## Crystals of space group Cc, calculated band gap and mean nearest-neighbour distance

The following table contains calculated band gap and mean nearest-neighbour distance for 18 crystals of space group Cc. The calculations used PBE as implemented in VASP 6.6.1. The column of mean atomic mass depends only on the formula of each crystal, not on the calculations.

\begin{tabular}{lrrr}
\hline
crystal & band gap (eV) & mean nearest-neighbour distance (Å) & mean atomic mass (u) \\
\hline
SiC2N4 & 1.55 & 1.451 & 15.45 \\
GaCuSiO4 & 0.69 & 1.711 & 32.19 \\
NbVO5 & 2.02 & 1.785 & 31.98 \\
YMg2PO6 & 3.65 & 1.822 & 26.45 \\
Mg2HfGeO6 & 3.11 & 1.882 & 39.57 \\
AlGa2N3 & 2.32 & 1.924 & 34.74 \\
SnO2 & 2.08 & 1.963 & 50.24 \\
MgZn3O4 & 1.29 & 1.992 & 35.56 \\
Hf3RuN2 & 0.00 & 2.167 & 110.76 \\
Hf3MoN2 & 0.00 & 2.187 & 109.91 \\
YPd3I2N2 & 0.00 & 2.207 & 86.25 \\
Ga3AsP2 & 1.08 & 2.399 & 57.67 \\
SiGe3 & 0.00 & 2.432 & 61.49 \\
PdPtSi2 & 0.00 & 2.449 & 89.42 \\
AlIn3As4 & 0.00 & 2.577 & 83.89 \\
YInTe3 & 0.62 & 2.853 & 117.31 \\
InAuSn3 & 0.00 & 2.904 & 133.58 \\
Sr2Hf2Pb2Bi & 0.00 & 3.057 & 165.09 \\
\hline
\end{tabular}

Among the crystals, the 3 that contain magnesium average 2.68 eV in band gap, against 0.69 eV for the remainder. The band gap tends to fall as the mean atomic mass rises across the table. Although YInTe3 has a higher mean atomic mass than SiGe3 (117.31 u and 61.49 u), its band gap of 0.62 eV is larger than the 0.00 eV of SiGe3.